This table gathers density and density of states near the Fermi level for 15 crystals of space group I4/mmm. All of them came from rev-vdW-DF2 calculations run in CP2K 2026.2.

```
crystal   density (g/cm³)  DOS within 0.2 eV of the Fermi level (states/eV per atom)
NbAl3               4.502                                                      0.132
Ti4CN2              5.003                                                      0.614
ScCo2Si2            5.396                                                      0.512
YFe2Si2             5.762                                                      0.896
ZrFe2Si2            6.290                                                      0.739
Zr4CN2              6.821                                                      0.522
SrPd2As2            7.314                                                      0.408
BaRu2As2            7.470                                                      0.385
NbAs2               7.816                                                      0.502
Ba2IrO4             8.024                                                      0.550
In2Ag               8.030                                                      0.431
HfCo2Si2            8.861                                                      0.512
Hf4CN2             13.357                                                      0.456
TaW2               18.441                                                      0.399
Ir                 21.616                                                      1.211
```

No crystal in the table exceeded the density of states near the Fermi level of Ir, which came to 1.211 states/eV per atom, and none fell below the 0.132 states/eV per atom of NbAl3. Knowing the density of a crystal here said little about its density of states near the Fermi level. The series Ti4CN2 0.614 states/eV per atom, Zr4CN2 0.522 states/eV per atom, Hf4CN2 0.456 states/eV per atom replaced one element by the next one down its group, and the density of states near the Fermi level dropped with each step.